Calculated elastic constant C13 and degree of spin polarisation near the Fermi level of crystals that contain cobalt

This table covers 10 crystals that contain cobalt. For each of them it gives the elastic constant C13 and degree of spin polarisation near the Fermi level. The values come from PBEsol calculations run in the unnamed code.

| crystal | structure | C13 (GPa) | degree of spin polarisation (%) |
|---|---|---|---|
| Mn4FeCo3 | P4/mmm | 185.69 | 80.1 |
| CoNiCu | P3m1 | 114.68 | 66.8 |
| FeCoNi | P3m1 | 117.34 | 62.0 |
| AlFeCo2 | Heusler | 166.17 | 54.8 |
| AlCoCuRu | P4mm | 180.51 | 38.5 |
| TiAlCo2 | P4/mmm | 146.02 | 22.7 |
| AlCoCu2 | P4mm | 156.20 | 11.2 |
| Ta2CoRu | P4/mmm | 205.19 | 10.8 |
| CaCoNiGe2 | I-4m2 | 79.21 | 4.4 |
| In2CoNi | P4/mmm | 123.72 | 2.8 |

In this table, the degree of spin polarisation near the Fermi level does not follow the elastic constant C13 in any clear way.